Work function and density of states near the Fermi level across films that contain scandium

The table lists the work function and density of states near the Fermi level of 9 films that contain scandium, all calculated with PBEsol in VASP 6.6.1.

\begin{tabular}{lrrrr}
\hline
crystal & crystal structure & film & work function (eV) & DOS within 0.2 eV of the Fermi level (states/eV per atom) \\
\hline
La3Sc(100) & Imm2 & 3.6 Å & 2.7 & 2.81 \\
Sc4CdPb(11-20) & P-6m2 & 7.5 Å & 3.8 & 1.64 \\
Ca2MgScSi2(11-20) & – & 9 Å, Sc at the surface & 3.5 & 0.95 \\
ScMnNi2P2(010) & Pmc2\_1 & 6.9 Å & 3.1 & 0.65 \\
ScS(110) & rock salt & 5.5 Å & 2.9 & 0.64 \\
ScZnAg2(110) & – & 10 Å, Zn at the surface & 4.2 & 0.53 \\
ScBSe3(100) & I-4m2 & 5.4 Å & 4.8 & 0.50 \\
Y5Sc2B14(11-20) & – & 12 Å, Sc at the surface & 3.6 & 0.36 \\
Sc2AlIn3N6(100) & – & 10 Å, Al at the surface & 5.2 & 0.22 \\
\hline
\end{tabular}

In most pairs of crystals, the one with the larger work function has the lower density of states near the Fermi level. Compare Sc4CdPb(11-20) and ScS(110): the work function is 3.8 eV for Sc4CdPb(11-20) and 2.9 eV for ScS(110), while the density of states near the Fermi level is 1.64 states/eV per atom and 0.64 states/eV per atom. Against the tendency, the density of states near the Fermi level of Sc4CdPb(11-20) is higher. Likewise, ScZnAg2(110) has a larger work function than Y5Sc2B14(11-20) (4.2 eV against 3.6 eV), and still its density of states near the Fermi level is higher: 0.53 states/eV per atom for ScZnAg2(110), 0.36 states/eV per atom for Y5Sc2B14(11-20). Of all entries, La3Sc(100) has the highest density of states near the Fermi level, 2.81 states/eV per atom, and Sc2AlIn3N6(100) the lowest, 0.22 states/eV per atom.